### Table of work function and density of states near the Fermi level for films with (001) faces

Calculations with PBE, performed in Quantum ESPRESSO 7.5, provide the work function and density of states near the Fermi level of 19 films with (001) faces, which are shown in the table. The crystal structures were relaxed beforehand with a different method, PBEsol.

| crystal | crystal structure | film | work function (eV) | DOS within 0.2 eV of the Fermi level (states/eV per atom) |
|---|---|---|---|---|
| Ta(001) | bcc | 16.4 Å | 3.8 | 1.119 |
| NiO(001) | rock salt | 6.1 Å | 4.1 | 0.805 |
| ScIn2Se3(001) | – | 8 Å, In at the surface | 4.2 | 0.812 |
| TiSiGe(001) | C2/c | 10.8 Å | 3.9 | 0.655 |
| Sr2VO4(001) | I4/mmm | 12.6 Å | 1.8 | 0.355 |
| Mo(001) | bcc | 9.4 Å | 3.9 | 0.952 |
| TaC(001) | rock salt | 4.4 Å | 3.2 | 0.358 |
| TiN(001) | rock salt | 12.6 Å | 2.9 | 0.352 |
| Cu(001) | fcc | 7.1 Å | 4.5 | 0.321 |
| ReW2(001) | Fmmm | 19.9 Å | 4.9 | 0.845 |
| Ni(001) | fcc | 13.9 Å | 4.9 | 1.644 |
| Ni3Se4(001) | C2/m | 15.8 Å | 5.1 | 0.619 |
| Al2Cu(001) | Immm | 4.1 Å | 4.4 | 0.387 |
| Si(001) | I4_1/amd | 22.4 Å | 4.4 | 0.373 |
| AlAuHg(001) | – | 9 Å, Hg at the surface | 4.5 | 0.383 |
| MoSiAs(001) | – | 8 Å, As at the surface | 4.7 | 0.694 |
| Co2Rh(001) | – | 12 Å, Co at the surface | 4.4 | 1.431 |
| CuAuSn(001) | – | 13 Å, Sn at the surface | 4.5 | 0.408 |
| TiSi(001) | Pnma | 9.9 Å | 4.1 | 0.842 |

In this set, Ni3Se4(001) stands at the top in work function, with 5.1 eV, and Sr2VO4(001) at the bottom, with 1.8 eV. Sorting the crystals by work function reveals no consistent pattern in their density of states near the Fermi level. The mean work function is 4.7 eV among the 3 crystals that contain nickel and 4.0 eV among those that do not.